## Crystals that contain silicon: density, minimum direct gap and volume per atom

Calculated values of the density, minimum direct gap and volume per atom for 15 crystals that contain silicon are collected in the table. The calculations used rSCAN in GPAW 26.7.0. One column is not a calculated result: the mean atomic mass, which is fixed by the formula.

```
crystal,structure,density (g/cm³),minimum direct gap (eV),volume per atom (Å³),mean atomic mass (u)
SnSiO4,Cmmm,5.936,3.1,9.8,35.13
SrSiO3,cubic perovskite,5.527,4.3,9.8,32.74
Cd4SiSnO8,F-43m,6.727,1.2,12.8,51.74
TiNiSi,half-Heusler,5.265,1.6,14.2,44.88
LiAlSi,half-Heusler,1.989,1.9,17.3,20.67
Si7Ge,Pmm2,2.734,0.9,20.4,33.65
Si5Ge,P3m1,2.870,1.7,20.5,35.51
SiGe,P-3m1,3.909,0.4,21.4,50.36
SiGe,Pmma,3.908,0.8,21.4,50.36
SiGe,Ama2,3.907,0.7,21.4,50.36
SiGe,Imm2,3.905,1.3,21.4,50.36
SiGe2,P3m1,4.389,1.0,21.9,57.78
Si5Sn,P3m1,3.213,0.7,22.3,43.19
SiGe5,P3m1,4.840,0.7,22.4,65.21
SiSn,zinc blende,4.493,1.0,27.1,73.40
```

Averaged over the 3 crystals that contain oxygen, the volume per atom is 10.8 Å³, compared with 21.0 Å³ for the rest. A larger minimum direct gap mostly goes with a smaller volume per atom in this table. Against this tendency, SiSn has a larger minimum direct gap than SiGe (P-3m1) (1.0 eV against 0.4 eV) and still a larger volume per atom (27.1 Å³ against 21.4 Å³).